### The maximum gap near the Fermi level and substitution energy of rubidium-doped crystals, calculated

This table holds maximum gap near the Fermi level and substitution energy of 9 rubidium-doped crystals, all worked out by calculation in GPAW with r2SCAN.

| crystal | crystal structure | defect | max. gap near the Fermi level (eV) | substitution energy (eV) |
|---|---|---|---|---|
| CsF | rock salt | Rb-doped, cell of 32 atoms | 6.124 | 0.05 |
| K2SiF6 | Fm-3m | Rb-doped, cell of 36 atoms | 8.537 | 0.01 |
| K3NaCr2O8 | P-3m1 | Rb-doped, cell of 28 atoms | 3.157 | 0.10 |
| CrAgSe2 | R3m | Rb-doped, cell of 28 atoms | 0.532 | -1.22 |
| KMgF3 | cubic perovskite | Rb-doped, cell of 35 atoms | 8.287 | 0.17 |
| KH | rock salt | Rb-doped, cell of 32 atoms | 3.800 | 0.11 |
| K2ZrO3 | Pnma | Rb-doped, cell of 24 atoms | 4.341 | 0.11 |
| K4ZnAsP | R3m | Rb-doped, cell of 28 atoms | 1.205 | 0.08 |
| KHF2 | I4/mcm | Rb-doped, cell of 32 atoms | 7.975 | 0.09 |

The maximum gap near the Fermi level ranges from 0.532 eV for Rb-doped CrAgSe2 to 8.537 eV for Rb-doped K2SiF6. The substitution energy and the maximum gap near the Fermi level appear unrelated across this table. The 4 crystals that contain fluorine have a mean maximum gap near the Fermi level of 7.731 eV. The others average 2.607 eV. All defects are taken as neutral, with energies referred to the pure elements as the source and sink of atoms.